For 11 crystals of space group R-3m that contain arsenic, the minimum optical phonon frequency, elastic constant C13, formation energy and bulk modulus below were calculated with MACE-MPA-0 using MACE.

| crystal | min. optical phonon at Γ (cm⁻¹) | C13 (GPa) | formation energy (eV/atom) | bulk modulus (GPa) |
|---|---|---|---|---|
| Sc2AsS | 153.5 | 52.2 | −1.642 | 85 |
| Ce2AsP | 110.1 | 44.0 | −1.455 | 65 |
| KAsO2 | −191.0 | 41.2 | −1.171 | 80 |
| Lu2BiAs | 84.8 | 50.9 | −1.088 | 65 |
| Hf5As4C | 49.9 | 116.4 | −0.895 | 146 |
| Li4GaIn2As | 35.6 | 19.7 | −0.322 | 38 |
| Al2FeCoAs2 | 102.2 | 58.4 | −0.271 | 82 |
| MgSiAs2 | 121.2 | 47.6 | −0.138 | 74 |
| Hf2InFe4As | 78.0 | 80.7 | −0.106 | 133 |
| In2AsP | 61.6 | 54.1 | −0.017 | 70 |
| In4AsP3 | 54.2 | 56.2 | −0.007 | 75 |

The highest minimum optical phonon frequency belongs to Sc2AsS (153.5 cm⁻¹), the lowest minimum optical phonon frequency to KAsO2 (−191.0 cm⁻¹). No clear link between minimum optical phonon frequency and formation energy appears here. In the phonon frequency table, a negative value stands for an imaginary frequency, which indicates that the structure is unstable in this form.